Calculations with PBE+U, run in VASP 6.6.1, supply the formation energy, lattice parameter c and maximum atomic spin moment of the 8 crystals of space group I4_1md that contain oxygen in the table. We derive the mean atomic mass from the formula rather than from the calculations.

| crystal | formation energy (eV/atom) | mean atomic mass (u) | c (Å) | max. spin moment of an atom (μB) |
|---|---|---|---|---|
| TaCrO4 | -2.95 | 49 | 6.111 | 2.94 |
| TaCoO4 | -2.43 | 51 | 6.143 | 3.06 |
| TaVO4 | -3.05 | 49 | 6.168 | 1.90 |
| VIrO4 | -1.86 | 51 | 6.209 | 1.29 |
| FeSbO4 | -1.84 | 40 | 6.250 | 4.30 |
| VSbO4 | -2.23 | 39 | 6.311 | 1.89 |
| Cr2NiO4 | -2.04 | 32 | 8.263 | 2.92 |
| Cr2FeO4 | -2.17 | 32 | 8.341 | 3.72 |

The lattice parameter c ranges from 6.111 Å for TaCrO4 to 8.341 Å for Cr2FeO4. The table shows a tendency for the mean atomic mass to decrease as the lattice parameter c increases. VIrO4 and TaCrO4 run against this trend: VIrO4 has the larger lattice parameter c (6.209 Å against 6.111 Å), yet its mean atomic mass is higher, 51 u against 49 u. Averaged over the 3 crystals that contain chromium, the lattice parameter c comes to 7.572 Å, compared with 6.216 Å for the rest.